# Bulk modulus, density and Young's modulus of crystals that contain rubidium

For 10 crystals that contain rubidium, the table reports the bulk modulus, density and Young's modulus. These are calculated values: GPAW 26.7.0 was used with PBEsol throughout.

```
crystal                    bulk modulus (GPa)  density (g/cm³)  Young's modulus (GPa)
RbAlO2 (Fd-3m)                             96             3.64                  105.6
RbBiTe2 (R-3m)                             28             6.06                   38.4
Rb2Ca2SbAs (P4mm)                          21             3.36                   27.5
RbKNiF6 (F-43m)                            21             3.52                   26.6
RbCl (rock salt)                           17             2.89                   21.8
RbSnI3 (cubic perovskite)                  17             4.18                   19.7
CsRbMnF6 (F-43m)                           17             3.89                   19.1
CsRbMnH6 (F-43m)                           14             2.89                   16.2
Rb3Bi (Fm-3m)                              11             4.37                   14.1
CsRbZn2Br6 (P-6m2)                         16             4.56                   12.7
```

There is no clear connection between the Young's modulus and the density among these crystals.